### Results on formation energy and volume per atom for crystals that contain nitrogen

The following table gives calculated values for 10 crystals that contain nitrogen. The formation energy and volume per atom were computed with PBE, and all runs were performed with CP2K.

```
crystal	structure	formation energy (eV/atom)	volume per atom (Å³)
B2PN	Pmc2_1	-0.38	8.729
Ti4CN3	Pm-3m	-1.61	9.703
Ti3Mo2N5	Immm	-1.16	9.835
AlN	P6_3/mmc	-1.34	9.920
ZrAlMo4N6	P-3m1	-0.63	10.250
TaW2Mo3N6	P3m1	-0.29	12.054
Ti2Ta2CN	Cmmm	-0.88	13.253
ScTaN2O	Cmmm	-2.00	16.381
Sr2TiN2Cl2	I4/mmm	-1.70	18.897
In7As2P3N2	Imm2	-0.04	24.127
```

The largest volume per atom in the table belongs to In7As2P3N2 (24.127 Å³), the smallest to B2PN (8.729 Å³). The values of volume per atom and formation energy do not appear to be related in any systematic way here.